# Crystals that contain aluminium: extinction coefficient at 589 nm and band gap

Below are 8 crystals that contain aluminium with their extinction coefficient at 589 nm and band gap. All values come from r2SCAN calculations run in VASP.

```
crystal    structure  extinction coefficient at 589 nm  band gap (eV)
Ta3NbAl12      Im-3m                               3.1            0.0
Mn4Al5Co      P4/mmm                               2.7            0.0
AlGaSbAs        Pmm2                               0.6            0.4
AlGa7C6           Pm                               0.1            0.7
AlCuSe2     P6_3/mmc                               0.1            1.3
Al2Te3        I4_1md                               0.0            2.1
AlCuS2         I-42d                               0.0            2.3
La2AlGaO6        R-3                               0.0            4.8
```

The band gap and the extinction coefficient at 589 nm tend to move in opposite directions: where the band gap is larger, the extinction coefficient at 589 nm is usually lower.